This table lists the longitudinal speed of sound, minimum direct gap and shear modulus of 20 crystals that contain lanthanum. The values were calculated with PBEsol in Quantum ESPRESSO.

```
crystal	structure	longitudinal speed of sound (km/s)	minimum direct gap (eV)	shear modulus (GPa)
KLaTi2O6	P4/mmm	7.984	2.05	107
LaAlO3	cubic perovskite	7.741	3.54	140
CaLaAlO4	I4mm	7.326	3.39	90
LaGaO3	cubic perovskite	6.805	3.59	111
KLaHf2O6	P4/mmm	6.354	3.64	97
LaYV2O8	I-4m2	6.325	3.02	42
LaAlO3	R-3c	6.295	4.00	48
LaScO3	P-6m2	6.282	1.92	37
BaLaAlO4	I4mm	6.099	2.81	71
LaAlInN3	P3m1	5.571	0.61	41
LaCN2F	Cmcm	5.565	2.60	40
Ba2LaNbO6	C2/m	5.447	3.26	42
LaAlPbO4	I4mm	5.409	2.35	61
La2SeO2	P-3m1	5.149	2.50	51
La2O3	R-3	5.137	3.77	46
LaSc2S4I	P4/mmm	4.665	0.69	15
NaLi2LaSb2	P-3m1	4.190	0.84	33
RbLaSe2	R-3m	3.564	2.46	20
NaLi2LaBi2	P-3m1	3.422	0.82	29
LaI3	P6_3/m	2.741	2.29	13
```

The highest shear modulus in the table belongs to LaAlO3 (cubic perovskite) (140 GPa). The lowest shear modulus belongs to LaI3 (13 GPa). In most cases, a higher shear modulus goes with a higher longitudinal speed of sound. Comparing La2SeO2 and LaScO3 shows an exception. The shear modulus is higher for La2SeO2 (51 GPa) than for LaScO3 (37 GPa). The longitudinal speed of sound, however, is lower for La2SeO2 (5.149 km/s) than for LaScO3 (6.282 km/s). The 13 crystals that contain oxygen have a mean shear modulus of 73 GPa. The other crystals have a mean shear modulus of 27 GPa.